**Computed degree of spin polarisation near the Fermi level, minimum optical phonon frequency, net spin moment per atom and density of states near the Fermi level across a set of crystals of space group P4/mmm**

All values of degree of spin polarisation near the Fermi level, minimum optical phonon frequency, net spin moment per atom and density of states near the Fermi level in this table come from PBE calculations performed with the unnamed code on 9 crystals of space group P4/mmm.

```
crystal    degree of spin polarisation (%)  min. optical phonon at Γ (cm⁻¹)  net moment per atom (μB)  DOS within 0.2 eV of the Fermi level (states/eV per atom)
FeNi                                 44.20                              203                      1.63                                                       0.63
Mn3Co2Ni                             60.38                              137                      2.14                                                       0.78
Co2NiRu3                             30.29                              137                      0.61                                                       1.51
Fe2CoPd                              58.29                              114                      1.94                                                       0.69
MnFeW2                               41.80                              112                      0.56                                                       1.10
Ta2MnFe                              58.33                               98                      0.19                                                       0.65
NiMo                                 12.75                               74                      0.04                                                       1.04
Ba2TiRuO6                            18.13                             -142                      0.07                                                       0.38
KTi2FeO6                             92.77                             -274                      0.50                                                       0.18
```

- Of all entries, KTi2FeO6 has the lowest minimum optical phonon frequency at -274 cm⁻¹, whereas FeNi reaches 203 cm⁻¹, the highest minimum optical phonon frequency listed.
- Crystals with a larger net spin moment per atom tend to have a higher minimum optical phonon frequency as well.
- This does not hold for KTi2FeO6 compared with NiMo. With a larger net spin moment per atom, 0.50 μB versus 0.04 μB, KTi2FeO6 nonetheless has a lower minimum optical phonon frequency, -274 cm⁻¹ versus 74 cm⁻¹.
- Splitting the table into the 4 crystals that contain nickel and the rest gives mean values of minimum optical phonon frequency of 138 cm⁻¹ and -18 cm⁻¹, respectively.

Imaginary phonon frequencies appear in this table with a negative sign. Any such value means that the structure is unstable in this form.